Mean nearest-neighbour distance and density for crystals with the rock-salt structure

For 14 crystals with the rock-salt structure we ran MS-B86bl calculations in VASP. The table shows the resulting mean nearest-neighbour distance and density. We list the mean atomic mass for reference. It is obtained from the formula alone.

```
crystal  mean nearest-neighbour distance (Å)  density (g/cm³)  mean atomic mass (u)
CdTe                                   3.037              7.1                 120.0
InSe                                   2.941              6.3                  96.9
CdSe                                   2.857              6.8                  95.7
InAs                                   2.848              6.8                  94.9
GaSe                                   2.759              5.9                  74.3
MgSe                                   2.755              4.1                  51.6
AlSe                                   2.720              4.4                  53.0
GaAs                                   2.655              6.4                  72.3
LaN                                    2.651              6.8                  76.5
GaS                                    2.624              4.7                  50.9
YN                                     2.455              5.8                  51.5
TaC                                    2.230             14.5                  96.5
MoC                                    2.178              8.7                  54.0
TiN                                    2.125              5.4                  30.9
```

On the whole, a higher mean atomic mass goes with a higher density in this table. Expect some exceptions. An example that breaks the pattern: InSe (mean atomic mass 96.9 u, density 6.3 g/cm³) and MoC (mean atomic mass 54.0 u, density 8.7 g/cm³). Although the mean atomic mass of InSe is higher, its density is lower. InSe is less dense than MoC even though its atoms are heavier. The reason is that they take up more room: 25.4 Å³ per atom against 10.3 Å³.